For 11 crystals of space group P3m1 that contain tellurium, the table lists mean nearest-neighbour distance and density. These are calculated values, obtained with PBEsol+D3 in SIESTA. I worked out the mean atomic mass from each formula, so it isn't a product of the calculations.

```
crystal    mean nearest-neighbour distance (Å)  density (g/cm³)  mean atomic mass (u)
Cd4TeS3                                 2.5244            5.405                 84.18
In4TeSe2S                               2.6703            5.495                 97.11
Zn3Te2Se                                2.5333            5.623                 88.39
MgCd2Te3                                2.7793            5.261                105.32
Zn4TeS3                                 2.3310            4.887                 60.66
Al4Te2SeS                               2.5234            3.688                 59.27
In4Te2SeS                               2.7111            5.469                103.19
Ga2TeSe                                 2.5027            5.336                 86.50
Zn2TeSe                                 2.4930            5.546                 84.33
ZnCdTe2                                 2.6916            5.813                108.25
BiSbTe3                                 3.0732            7.334                142.71
```

On the whole, crystals with a larger mean nearest-neighbour distance also have a higher mean atomic mass, though not without exceptions. Cd4TeS3 goes against this: its mean nearest-neighbour distance is larger than that of Ga2TeSe (2.5244 Å against 2.5027 Å), yet its mean atomic mass is lower (84.18 u against 86.50 u).